### Calculated band gap and mean nearest-neighbour distance of sheets that contain scandium

The table lists 9 sheets that contain scandium with their band gap and mean nearest-neighbour distance, all calculated with r2SCAN in the unnamed plane-wave code.

```
crystal     band gap (eV)  mean nearest-neighbour distance (Å)
Sc2TeSeS              1.4                                2.655
ScInSe3               0.6                                2.663
Sc6Te4Se4S            0.8                                2.739
Sc3AsTe5Se            0.6                                2.752
Sc3GaTe5Se            0.0                                2.768
ScTe3                 0.0                                2.802
Sc3BiTe5Se            1.2                                2.827
Sc2Sb4Te9             1.0                                2.956
Sc2SnTe4              0.8                                2.964
```

Compare Sc2TeSeS and ScInSe3. Their mean nearest-neighbour distances nearly match (2.655 Å against 2.663 Å), while their band gaps are clearly apart (1.4 eV against 0.6 eV). In this table the mean nearest-neighbour distance and the band gap show no clear relation.